# Calculated volume per atom and net spin moment per atom for crystals of space group P4/mmm

The table below lists 10 crystals of space group P4/mmm. For each crystal it gives the volume per atom and net spin moment per atom. All values were calculated with PBE in VASP.

\begin{tabular}{lrr}
\hline
crystal & volume per atom (Å³) & net moment per atom (μB) \\
\hline
Ga3Ni12Sn & 11.80 & 0.16 \\
MnCuHg2 & 17.62 & 0.97 \\
AlNi6Cu & 11.25 & 0.28 \\
AlGa2Ni4B2 & 10.78 & 0.00 \\
VAl2Ni9 & 11.18 & 0.00 \\
Co3NiCu4 & 11.47 & 0.67 \\
CoPt2Rh & 14.22 & 0.72 \\
Ni2CuIr & 12.17 & 0.40 \\
BaFe2SnO6 & 11.86 & 0.67 \\
MnInNi2 & 14.00 & 1.03 \\
\hline
\end{tabular}

There is a tendency in the table. Crystals with a larger volume per atom generally show a larger net spin moment per atom. It holds for most crystals, but not necessarily for all. Not every crystal follows this trend. Compare Ni2CuIr with Co3NiCu4. Ni2CuIr has the larger volume per atom of the two, 12.17 Å³ against 11.47 Å³. Yet its net spin moment per atom is smaller, 0.40 μB against 0.67 μB. Let us compare averages. The 3 crystals that contain aluminium have a mean net spin moment per atom of 0.09 μB. The rest have a mean net spin moment per atom of 0.66 μB.